Collected here are the substitution energy and density of states near the Fermi level of 12 silicon-doped crystals. None of the values is taken from experiment, since each was obtained in a PBE calculation with Quantum ESPRESSO.

| crystal | crystal structure | defect | substitution energy (eV) | DOS within 0.4 eV of the Fermi level (states/eV per atom) |
|---|---|---|---|---|
| Ti4C3 | R-3m | Si-doped, cell of 28 atoms | 0.41 | 0.678 |
| TiPdGe | P-62m | Si-doped, cell of 27 atoms | -0.36 | 0.659 |
| Al2Co | P2/m | Si-doped, cell of 24 atoms | 0.00 | 0.534 |
| BaMg2Al2 | Cm | Si-doped, cell of 30 atoms | -0.35 | 0.528 |
| AlNi | CsCl type | Si-doped, cell of 32 atoms | 0.40 | 0.420 |
| Zr2SnC | P6_3/mmc | Si-doped, cell of 32 atoms | 2.12 | 0.404 |
| VAl3 | I4/mmm | Si-doped, cell of 36 atoms | 0.16 | 0.302 |
| KCu4As2 | R-3m | Si-doped, cell of 28 atoms | 0.66 | 0.302 |
| Al3Pt2 | P-3m1 | Si-doped, cell of 30 atoms | 0.93 | 0.191 |
| AlGaPN | Pmm2 | Si-doped, cell of 32 atoms | 2.30 | 0.149 |
| Al3GaPN3 | P3m1 | Si-doped, cell of 32 atoms | 0.76 | 0.086 |
| AlB4PN4 | R3m | Si-doped, cell of 40 atoms | 4.32 | 0.082 |

The substitution energy of Si-doped AlB4PN4, 4.32 eV, is the highest in the set, whereas that of Si-doped TiPdGe, -0.36 eV, is the lowest. The density of states near the Fermi level and the substitution energy broadly move in opposite directions, so that crystals whose density of states near the Fermi level is higher usually have a lower substitution energy. One pair that departs from this trend is Si-doped Ti4C3 and Si-doped BaMg2Al2. Although the density of states near the Fermi level of Si-doped Ti4C3 is higher (0.678 states/eV per atom compared with 0.528 states/eV per atom), its substitution energy of 0.41 eV is higher than the -0.35 eV found for Si-doped BaMg2Al2. For the 3 crystals that contain phosphorus, the mean substitution energy is 2.46 eV, and for all other crystals in the table it is 0.44 eV.

The defect energies are for neutral defects, with atoms exchanged against the pure elements.